### Crystals of three elements, calculated minimum direct gaps

We ran PBE+D3 calculations in VASP for 9 crystals of three elements. The table shows the resulting minimum direct gaps. All calculations start from structures relaxed with r2SCAN. Mean atomic masses were not calculated. They were taken from the formulas.

\begin{tabular}{lrrr}
\hline
crystal & structure & minimum direct gap (eV) & mean atomic mass (u) \\
\hline
GaCuSe2 & I-42d & 0.19 & 72.8 \\
Al2SbAs & Pmm2 & 0.94 & 62.7 \\
AlGa2As3 & Imm2 & 0.95 & 65.2 \\
Al4GaSb5 & Imm2 & 1.06 & 78.6 \\
In2Ge2O7 & Fd-3m & 1.54 & 44.3 \\
K2SeBr6 & Fm-3m & 1.98 & 70.7 \\
MgCdS2 & P3m1 & 1.99 & 50.2 \\
KAgBr2 & P-3m1 & 2.37 & 76.7 \\
LaClO & P4/nmm & 4.09 & 63.5 \\
\hline
\end{tabular}

LaClO has the largest minimum direct gap here (4.09 eV). GaCuSe2 has the smallest (0.19 eV). Knowing the mean atomic mass tells little about the minimum direct gap here.